Results for crystals of the CsCl type: mean nearest-neighbour distance and formation energy

For 10 crystals of the CsCl type, the mean nearest-neighbour distance and formation energy were calculated with PET-OMat-S, using UPET. The results are given in the table below.

```
crystal  mean nearest-neighbour distance (Å)  formation energy (eV/atom)
LiMn                                   2.666                       0.456
VW                                     2.671                      -0.073
TiZn                                   2.725                      -0.198
MgPt                                   2.742                      -0.832
NiSn                                   2.768                       0.012
HfZn                                   2.859                      -0.200
ZrZn                                   2.893                      -0.289
NaS                                    2.946                      -0.463
ZrHf                                   3.079                       0.148
AlIn                                   3.092                       0.236
```

There is no clear connection between the formation energy and the mean nearest-neighbour distance of these crystals. The mean nearest-neighbour distance ranges from 2.666 Å for LiMn to 3.092 Å for AlIn. The series TiZn 2.725 Å, ZrZn 2.893 Å, HfZn 2.859 Å differs only in one element, taken further down the same group each time. The mean nearest-neighbour distance does not follow one direction throughout.